### Worked example: volume per atom and density of crystals of three elements

Let us work through a set of 7 crystals of three elements. Their volume per atom and density were calculated with GPAW 26.7.0 at the PBEsol level and are listed below. The mean atomic mass listed here follows from the formula and does not depend on the calculations.

```
crystal,structure,volume per atom (Å³),mean atomic mass (u),density (g/cm³)
Au3Pd3Sn2,Amm2,17.08,143,13.9
NiWSi,Amm2,12.21,90,12.3
Co2RhMo,P3m1,12.60,79,10.4
ScBiO3,cubic perovskite,13.01,60,7.7
SrCuP,P6_3/mmc,20.23,61,5.0
CsGeBr3,R3m,32.93,89,4.5
K5CuSb2,R-3m,34.68,63,3.0
```

Comparing the columns, crystals with a larger volume per atom mostly have a lower density. A departure from this is found for Au3Pd3Sn2 and Co2RhMo. Although the volume per atom of Au3Pd3Sn2 is larger (17.08 Å³ versus 12.60 Å³), its density is higher (13.9 g/cm³ versus 10.4 g/cm³). Why is Au3Pd3Sn2 denser than Co2RhMo when its volume per atom is larger? Its mean atomic mass of 143 u is enough higher than the 79 u of Co2RhMo to outweigh the extra volume.